For 6 crystals that contain zinc, the table gives the degree of spin polarisation near the Fermi level and volume per atom. The values come from calculations with optB88-vdW, carried out in SIESTA. The column of mean atomic masses is taken from the formulas rather than computed.

| crystal | mean atomic mass (u) | degree of spin polarisation (%) | volume per atom (Å³) |
|---|---|---|---|
| Zn2CdCuO4 (Pm) | 46 | 91.07 | 12.8 |
| ZnFeNi2 (Pmmm) | 60 | 53.15 | 11.5 |
| ZnCoSe2 (P-4m2) | 71 | 21.00 | 22.0 |
| MnZn (CsCl type) | 60 | 40.00 | 13.1 |
| ZnCu2Cl6 (C2/m) | 45 | 91.60 | 20.2 |
| ZnFe (CsCl type) | 61 | 50.48 | 12.3 |

On the whole, the crystals with the higher mean atomic mass are those with the lower degree of spin polarisation near the Fermi level. Compare ZnFe with MnZn. The mean atomic mass is 61 u for ZnFe and 60 u for MnZn. The degree of spin polarisation near the Fermi level, however, is 50.48 % for ZnFe and 40.00 % for MnZn, so it is higher for ZnFe.